# Crystals of space group R32: minimum direct gaps

The table lists minimum direct gaps for 12 crystals of space group R32, calculated with SCAN in VASP. Before these calculations, all structures were relaxed with PBEsol. The mean atomic mass in the table comes from the formula of each crystal rather than from the calculations.

\begin{tabular}{lrr}
\hline
crystal & mean atomic mass (u) & minimum direct gap (eV) \\
\hline
ScAlO3 & 24 & 5.164 \\
BaZrAl2O6 & 38 & 3.546 \\
AlInO3 & 38 & 3.441 \\
KLiBi2O6 & 56 & 0.366 \\
AlIn3O6 & 47 & 2.393 \\
RbLiTa2O6 & 55 & 2.742 \\
CrAlWN3 & 51 & 0.695 \\
KLiTa2O6 & 50 & 2.969 \\
AlInSe3 & 76 & 0.850 \\
AlInS3 & 48 & 2.362 \\
LaAl2SbO6 & 41 & 2.097 \\
LaSc2SbO6 & 45 & 1.267 \\
\hline
\end{tabular}

On the whole, minimum direct gap and mean atomic mass move in opposite directions here: where the minimum direct gap is larger, the mean atomic mass is mostly lower. The tendency does not hold for RbLiTa2O6 and LaSc2SbO6. Although the minimum direct gap of RbLiTa2O6 is larger (2.742 eV compared with 1.267 eV), its mean atomic mass of 55 u is higher than the 45 u of LaSc2SbO6. Of the crystals in the table, 9 contain oxygen. Their mean minimum direct gap is 2.665 eV, against 1.302 eV for the others. Within the series AlInO3 3.441 eV, AlInS3 2.362 eV, AlInSe3 0.850 eV, where one element is replaced by the next one down its group, the minimum direct gap decreases every time. The minimum direct gap ranges from 0.366 eV for KLiBi2O6 to 5.164 eV for ScAlO3.